Crystals that contain germanium: minimum direct gaps

The table lists the minimum direct gaps of 13 crystals that contain germanium, calculated with HSEsol in VASP. Structures: relaxed with r2SCAN before the calculations reported here. The formula alone fixes the mean atomic mass, so it is not a result of the calculations. Calculations of this kind do not establish that all these crystals can be made, and some are known only on paper.

```
crystal             mean atomic mass (u)  minimum direct gap (eV)
GeSnO4 (P6_3mc)                       43                     4.01
MgGeN2 (P3m1)                         31                     1.43
Si5Ge (P3m1)                          36                     1.42
Ge4SnTe2Se3 (I4mm)                    90                     0.64
La2SiGeO7 (Cm)                        45                     5.97
Ga2GeS (I-42d)                        61                     1.48
GeSn4Te3S2 (I4mm)                     99                     0.38
SiGeO4 (P2_1)                         27                     6.45
Ge2Sb2Se5 (Cm)                        87                     0.38
SiGe (wurtzite)                       50                     1.07
Ge2BiSbTe5 (Cm)                      124                     0.38
Hf2SiGeO8 (C2/m)                      49                     3.25
CdCu2GeTe4 (I-4)                     103                     0.47
```

For the 4 crystals that contain oxygen, the mean minimum direct gap is 4.92 eV. For the rest it is 0.85 eV. As a tendency, the mean atomic mass is lower where the minimum direct gap is larger. An exception: La2SiGeO7 has a larger minimum direct gap than MgGeN2 (5.97 eV against 1.43 eV), and still its mean atomic mass of 45 u is higher than that of MgGeN2, 31 u.